### Maximum zone-centre phonon frequency without LO shift, minimum optical phonon frequency and elastic constant C13 calculated for crystals of space group P3m1

A table of 12 crystals of space group P3m1 is given below, with the maximum zone-centre phonon frequency without LO shift, minimum optical phonon frequency and elastic constant C13 of each. These quantities were computed with MACE-MPA-0+D3(BJ), and MACE 0.3.16 was used for the calculations.

| crystal | max. phonon at Γ, no LO shift (cm⁻¹) | min. optical phonon at Γ (cm⁻¹) | C13 (GPa) |
|---|---|---|---|
| Sn4SeS7 | 313.91 | 70.0 | 11.55 |
| CuSbPI | 218.09 | 15.0 | 9.89 |
| Ga3In5Se8 | 275.05 | 11.9 | 11.23 |
| GdScO3 | 541.17 | 140.2 | 104.79 |
| CaZn2O3 | 544.26 | 51.1 | 72.08 |
| Zn3Be2HgS6 | 571.23 | 20.5 | 51.19 |
| La5YO9 | 512.07 | 50.2 | 81.97 |
| ScAl2InN4 | 762.59 | 48.4 | 110.83 |
| GaTlSeS | 286.75 | 17.9 | 11.29 |
| In8Se7S | 260.61 | 11.4 | 9.77 |
| La2LuYO6 | 578.43 | 55.7 | 88.10 |
| Hf2Se3S | 303.13 | 23.3 | 6.83 |

The highest maximum zone-centre phonon frequency without LO shift in the table is found for ScAl2InN4 (762.59 cm⁻¹), and the lowest maximum zone-centre phonon frequency without LO shift for CuSbPI (218.09 cm⁻¹). A higher elastic constant C13 mostly goes with a higher maximum zone-centre phonon frequency without LO shift in this table, but not in every case.

The trend does not hold everywhere. Compared with Hf2Se3S, CuSbPI has a higher elastic constant C13 (9.89 GPa against 6.83 GPa), but its maximum zone-centre phonon frequency without LO shift is lower (218.09 cm⁻¹ against 303.13 cm⁻¹). If only the 5 crystals that contain selenium are considered, a mean maximum zone-centre phonon frequency without LO shift of 287.89 cm⁻¹ is obtained, compared with 532.55 cm⁻¹ for the remaining crystals.